For 14 crystals of space group P-3m1, the table gives the elastic constant C33 and mean nearest-neighbour distance. The calculations used PBEsol as implemented in VASP.

```
crystal     C33 (GPa)  mean nearest-neighbour distance (Å)
Mg3ZnSi2O8      347.6                                1.774
CaBe2N2         425.3                                1.879
HfW2C3          536.7                                2.194
GaIn2N3         387.5                                2.234
Nb4Al2CN        300.9                                2.332
Sc3C2I          172.2                                2.411
Al3Cu           151.6                                2.642
Ti3Cu2Mo        268.1                                2.645
Ge3SeS2         116.2                                2.699
Ge3Se2S         112.3                                2.731
In3Pd2          207.7                                2.741
GeSn2S3          97.0                                2.783
Cd3Te2Se         88.0                                2.916
CaCd2Sb2         69.9                                2.931
```

In general, a larger mean nearest-neighbour distance goes with a lower elastic constant C33, with some exceptions. For HfW2C3 and Mg3ZnSi2O8 the order is not as expected. HfW2C3 has a larger mean nearest-neighbour distance (2.194 Å against 1.774 Å) and a higher elastic constant C33 (536.7 GPa against 347.6 GPa). Of all entries, CaCd2Sb2 has the largest mean nearest-neighbour distance (2.931 Å). Mg3ZnSi2O8 has the smallest (1.774 Å).